Films with (111) faces: ionisation energy and minimum direct gap

Listed here are 14 films with (111) faces together with their ionisation energy and minimum direct gap. The values come from r2SCAN calculations run in GPAW.

```
crystal,crystal structure,film,ionisation energy (eV),minimum direct gap (eV)
Rb2PdCl6(111),Fm-3m,22.8 Å,7.01,1.536
K2PtBr6(111),Fm-3m,18.3 Å,6.52,1.485
Cs2SeBr6(111),Fm-3m,18.5 Å,6.45,2.192
Rb2TeCl6(111),Fm-3m,6.1 Å,6.30,3.189
Cs2ZrI6(111),Fm-3m,6.7 Å,6.01,2.359
Cs2TeI6(111),Fm-3m,13.4 Å,6.00,1.777
Si(111),diamond,"9.4 Å, H-capped",4.95,2.129
Sn(111),diamond,"11.3 Å, H-capped",4.69,0.326
Mg3P2(111),Pn-3m,6.9 Å,4.24,1.835
C(111),diamond,"8.2 Å, H-capped",3.70,3.220
K2Te(111),antifluorite,4.8 Å,3.52,2.600
K2S(111),antifluorite,8.5 Å,3.32,2.605
Ca2Si(111),antifluorite,4.1 Å,2.80,1.251
Ba2Si(111),antifluorite,18.5 Å,1.93,0.348
```

At 7.01 eV, the ionisation energy of Rb2PdCl6(111) is the highest in the set. At the other end is Ba2Si(111), with 1.93 eV. There is no clear connection between the minimum direct gap and the ionisation energy of these crystals. The minimum direct gap of Rb2TeCl6(111), 3.189 eV, is close to the 3.220 eV of C(111). Their values of the ionisation energy are well apart, 6.30 eV and 3.70 eV.